The values in this table come from r2SCAN+rVV10 calculations in the unnamed plane-wave code and cover the mean nearest-neighbour distance and bulk modulus of 10 crystals of space group P3m1.

```
crystal,mean nearest-neighbour distance (Å),bulk modulus (GPa)
GaAlP2,2.359,91
ZnHgSeS,2.410,64
WMoSe2S2,2.468,55
Al3NiPt,2.468,157
Ga3InSe3S,2.469,31
Zn2TeSe,2.494,58
ScInGe2S5,2.526,32
Mo4Te3Se4S,2.562,46
InGe2BiS5,2.597,39
SnSeS,2.630,34
```

Crystals with a larger mean nearest-neighbour distance mostly have a lower bulk modulus. The tendency does not hold between Mo4Te3Se4S and Ga3InSe3S: the mean nearest-neighbour distance is 2.562 Å for Mo4Te3Se4S and 2.469 Å for Ga3InSe3S, but the bulk modulus is 46 GPa for Mo4Te3Se4S and 31 GPa for Ga3InSe3S, so Mo4Te3Se4S has the higher bulk modulus. Likewise, InGe2BiS5 reaches a larger mean nearest-neighbour distance than ScInGe2S5, 2.597 Å compared with 2.526 Å, while its bulk modulus is higher, with 39 GPa for InGe2BiS5 and 32 GPa for ScInGe2S5. Among the 7 crystals that contain sulfur, the mean bulk modulus is 43 GPa, against 102 GPa for all other entries. Of all entries, Al3NiPt reaches the highest bulk modulus (157 GPa), while Ga3InSe3S shows the lowest (31 GPa). Calculations of this kind do not show whether all of these crystals can be made, and some of them exist only on paper.